**Computed formation energy, Young's modulus, elastic constant C11 and transverse speed of sound for crystals that contain antimony**

For 12 crystals that contain antimony, the formation energy, Young's modulus, elastic constant C11 and transverse speed of sound were calculated with MACE-MPA-0 using MACE 0.3.16 and are given below.

| crystal | structure | formation energy (eV/atom) | Young's modulus (GPa) | C11 (GPa) | transverse speed of sound (km/s) |
|---|---|---|---|---|---|
| Hg3Sb2P4 | P-43m | 0.341 | 25.7 | 61.22 | 1.2 |
| In3SbN2 | I-4m2 | 0.168 | 27.5 | 86.77 | 1.2 |
| GaIn2SbAs2 | I-4m2 | −0.199 | 55.1 | 79.85 | 2.0 |
| Ga4Sb3P | P-43m | −0.201 | 71.6 | 76.11 | 2.3 |
| Al4Sb3As | P-43m | −0.224 | 69.0 | 79.99 | 2.6 |
| Zr6ZnSb2 | P-62m | −0.514 | 128.5 | 167.42 | 2.6 |
| FeMoSbP | P3m1 | −0.157 | 146.4 | 174.23 | 2.6 |
| Al3SbAs2 | I-4m2 | −0.353 | 77.2 | 111.98 | 2.8 |
| Al4SbAs2P | R3m | −0.399 | 86.7 | 124.69 | 3.1 |
| Al4SbAsP2 | R3m | −0.430 | 89.6 | 132.34 | 3.2 |
| Cd2Sb2O7 | Fd-3m | −1.513 | 203.3 | 248.49 | 3.4 |
| K2NbSbO6 | Fm-3m | −2.150 | 262.3 | 327.07 | 4.7 |

With 0.341 eV/atom, Hg3Sb2P4 shows the highest formation energy. K2NbSbO6 shows the lowest, with −2.150 eV/atom. A higher formation energy mostly goes with a lower transverse speed of sound. FeMoSbP departs from this trend: its formation energy of −0.157 eV/atom exceeds the −0.201 eV/atom of Ga4Sb3P, yet its transverse speed of sound of 2.6 km/s is higher than the 2.3 km/s of Ga4Sb3P.